Computed band gaps of crystals that contain fluorine

The table lists the band gaps of 12 crystals that contain fluorine, calculated at the LDA level with FLEUR MaX-R8.1. The geometries used here were obtained from an earlier relaxation with PBEsol. Unlike the other columns, the mean atomic mass is determined by the formula alone and not by the calculations.

| crystal | mean atomic mass (u) | band gap (eV) |
|---|---|---|
| MgF2 (rutile) | 20.77 | 6.751 |
| K2AlF5 (P4/mmm) | 25.02 | 6.343 |
| KLiF2 (P4/mmm) | 21.01 | 5.499 |
| K2ClF (P4/mmm) | 33.16 | 4.935 |
| SrPbF4 (P4/mmm) | 61.80 | 4.034 |
| PbClF (P4/nmm) | 87.22 | 3.235 |
| BaCdCl2F2 (R-3m) | 59.77 | 3.054 |
| Zr3PbO4F6 (Fm-3m) | 47.06 | 2.726 |
| Ti2Ag5F13 (C2/m) | 44.10 | 1.661 |
| MgHgF3 (cubic perovskite) | 56.38 | 0.000 |
| NiHgF3 (cubic perovskite) | 63.26 | 0.000 |
| LaYCF (R3m) | 64.71 | 0.000 |

Separating the 3 crystals that contain potassium from the rest gives mean band gap values of 5.592 eV and 2.385 eV, respectively. In general, the band gap is smaller where the mean atomic mass is higher, although the relation is not strict. A counterexample is given by PbClF and MgHgF3. With a mean atomic mass of 87.22 u, PbClF exceeds MgHgF3 (56.38 u) in this respect, but its band gap, 3.235 eV, is larger than the 0.000 eV found for MgHgF3.